Each of the 7 films that contain aluminium in the table was calculated with PBE+D3(BJ) in CP2K, and the rows give the resulting minimum direct gap and electron affinity. The structures used here had been relaxed beforehand with a different method, r2SCAN.

| crystal | crystal structure | film | minimum direct gap (eV) | electron affinity (eV) |
|---|---|---|---|---|
| GaAlN2(100) | P-4m2 | 11.0 Å | 2.29 | 3.550 |
| AlGa2N3(100) | Imm2 | 7.9 Å | 1.93 | 3.779 |
| Al2InSb3(010) | Imm2 | 13.5 Å | 1.15 | 4.006 |
| AlGa2Sb2As(100) | Imm2 | 4.3 Å | 0.86 | 4.084 |
| AlGa2AsP2(11-20) | P3m1 | 7.9 Å | 1.53 | 4.182 |
| Al4GaP5(100) | Imm2 | 7.8 Å | 1.50 | 4.223 |
| AlGa4As5(100) | Imm2 | 6.0 Å | 0.60 | 4.622 |

The largest minimum direct gap in this set belongs to GaAlN2(100) (2.29 eV) and the smallest to AlGa4As5(100) (0.60 eV). In most pairs of crystals, the one with the larger electron affinity has the smaller minimum direct gap. Compare AlGa2AsP2(11-20) with Al2InSb3(010): although AlGa2AsP2(11-20) has the larger electron affinity, 4.182 eV as opposed to 4.006 eV, its minimum direct gap (1.53 eV) is larger than that of Al2InSb3(010) (1.15 eV). A mean minimum direct gap of 1.00 eV is found for the 3 crystals that contain arsenic, compared with 1.72 eV for all others.